## Crystals of space group Imm2: minimum direct gap and density

Please find below the minimum direct gap and density of 8 crystals of space group Imm2, which I calculated with PBE+D3 in CP2K 2026.2.

```
crystal       minimum direct gap (eV)  density (g/cm³)
Al2Ga3Sb3As2                     0.19              4.8
B3PN2                            0.82              3.3
AlB3N4                           3.14              2.3
ZnCd4Te5                         0.68              5.7
Ge2N2O                           3.04              4.5
Al3AsP2                          1.59              2.8
ZnCd4Se5                         0.61              5.5
MgZn2Te3                         1.53              4.9
```

There is a general tendency for the density to be lower where the minimum direct gap is larger. An exception can be seen in ZnCd4Te5, whose minimum direct gap (0.68 eV) is larger than that of Al2Ga3Sb3As2 (0.19 eV), while its density (5.7 g/cm³) is higher than that of Al2Ga3Sb3As2 (4.8 g/cm³). The density ranges from 2.3 g/cm³ for AlB3N4 to 5.7 g/cm³ for ZnCd4Te5.